# Crystals of space group P2_1/c that contain oxygen: density and band gap

For each of 10 crystals of space group P2_1/c that contain oxygen, the table shows the density and band gap. These figures were computed with PBEsol, using the unnamed code.

```
crystal	density (g/cm³)	band gap (eV)
Ca2SiO4	3.07	4.8
Ca2GeO4	3.64	4.0
MgInPO5	4.04	2.9
Ca2SnO4	4.14	2.5
LaScAl2O6	4.53	3.5
ScAl2InO6	4.76	2.6
HfVO4	7.37	0.0
AlWO4	7.52	0.0
ScTaPb2O6	9.27	2.5
TaIrO4	11.94	0.3
```

The density is highest for TaIrO4, at 11.94 g/cm³, and lowest for Ca2SiO4, at 3.07 g/cm³. In most pairs of crystals, the one with the larger band gap has the lower density. Not every crystal fits. ScTaPb2O6 has the larger band gap (2.5 eV, against 0.0 eV for HfVO4) but the higher density (9.27 g/cm³, against 7.37 g/cm³). Replacing one element by the next one down its group raises the density each time: Ca2SiO4 3.07 g/cm³, Ca2GeO4 3.64 g/cm³, Ca2SnO4 4.14 g/cm³. Taken as a group, the 3 crystals that contain calcium have a mean density of 3.62 g/cm³. The remaining crystals have a mean of 7.06 g/cm³.